# A survey of crystals that contain antimony by calculated volume per atom, formation energy and density

For 10 crystals that contain antimony, the volume per atom, formation energy and density listed here were calculated with revTPSS, using VASP. The mean atomic mass is given by the chemical formula alone and was not calculated.

\begin{tabular}{lrrrrr}
\hline
crystal & structure & mean atomic mass (u) & volume per atom (Å³) & formation energy (eV/atom) & density (g/cm³) \\
\hline
FeSbO3 & R3m & 45.12 & 12.9 & -1.253 & 5.788 \\
Ag3SbO4 & P-43n & 63.67 & 15.2 & -0.470 & 6.946 \\
TaGe2Sb & R3m & 111.99 & 20.2 & 0.150 & 9.223 \\
AlSb & Cmcm & 74.37 & 22.8 & 0.006 & 5.422 \\
LiSb2 & Pa-3 & 83.49 & 23.2 & 0.051 & 5.964 \\
Lu4Sb3P & Pm-3m & 137.02 & 25.8 & -1.142 & 8.820 \\
InSb & Immm & 118.29 & 26.6 & -0.029 & 7.385 \\
SnSb & rock salt & 120.23 & 28.3 & -0.055 & 7.058 \\
GaInSb2 & P3m1 & 107.02 & 31.8 & -0.032 & 5.583 \\
InSb & zinc blende & 118.29 & 35.1 & -0.032 & 5.602 \\
\hline
\end{tabular}

Crystals with a larger volume per atom mostly have a higher mean atomic mass as well. Against this tendency, GaInSb2 has a larger volume per atom than Lu4Sb3P (31.8 Å³ against 25.8 Å³) but a lower mean atomic mass (107.02 u against 137.02 u). The volume per atom ranges from 12.9 Å³ for FeSbO3 to 35.1 Å³ for InSb (zinc blende). Averaged over the 3 crystals that contain indium, the volume per atom comes to 31.2 Å³, while the others average 21.2 Å³.